### Calculated Fermi velocity and density of states near the Fermi level of crystals that contain phosphorus

This table gathers calculated values of Fermi velocity and density of states near the Fermi level for 17 crystals that contain phosphorus. The calculations used PBE and were run in CP2K 2026.2. We used structures previously relaxed at the PBEsol level. The mean atomic mass is set by the formula, not by the calculations.

| crystal | structure | mean Fermi velocity (×10⁵ m/s) | DOS within 0.2 eV of the Fermi level (states/eV per atom) | mean atomic mass (u) |
|---|---|---|---|---|
| TiP2 | P6/mmm | 5.167 | 0.776 | 36.6 |
| VCrP2 | P-3m1 | 3.085 | 0.468 | 41.2 |
| CrNiP2 | P-3m1 | 2.760 | 0.527 | 43.2 |
| MgNiPBr | Pmm2 | 3.236 | 0.701 | 48.5 |
| AlInP2 | R-3m | 5.786 | 0.465 | 50.9 |
| MnSnPN | P3m1 | 3.203 | 0.498 | 54.7 |
| TaPC2 | R3m | 2.550 | 0.733 | 59.0 |
| MoP | WC type | 6.332 | 0.379 | 63.5 |
| LuScPCl | R3m | 4.291 | 0.397 | 71.6 |
| Nb2AsP | P-6m2 | 2.989 | 0.240 | 72.9 |
| Mo2AsP | P-6m2 | 5.848 | 0.419 | 74.4 |
| LuYPCl | R3m | 5.193 | 0.365 | 82.6 |
| TaNbAsP | Imm2 | 3.508 | 0.161 | 94.9 |
| Hf2PC | R-3m | 7.094 | 0.289 | 100.0 |
| WP | I4_1md | 4.852 | 0.522 | 107.4 |
| WP | WC type | 6.909 | 0.376 | 107.4 |
| Lu2BiP | R-3m | 5.640 | 0.318 | 147.5 |

In this set, the density of states near the Fermi level spans 0.161 states/eV per atom (TaNbAsP) to 0.776 states/eV per atom (TiP2). The mean atomic mass and the density of states near the Fermi level broadly move in opposite directions: where the mean atomic mass is higher, the density of states near the Fermi level is mostly lower.

WP (I4_1md) and MoP go against this trend: WP (I4_1md) has the higher mean atomic mass of the two (107.4 u against 63.5 u), yet its density of states near the Fermi level is higher (0.522 states/eV per atom against 0.379 states/eV per atom). The mean density of states near the Fermi level comes to 0.273 states/eV per atom across the 3 crystals that contain arsenic, and to 0.487 states/eV per atom across the others.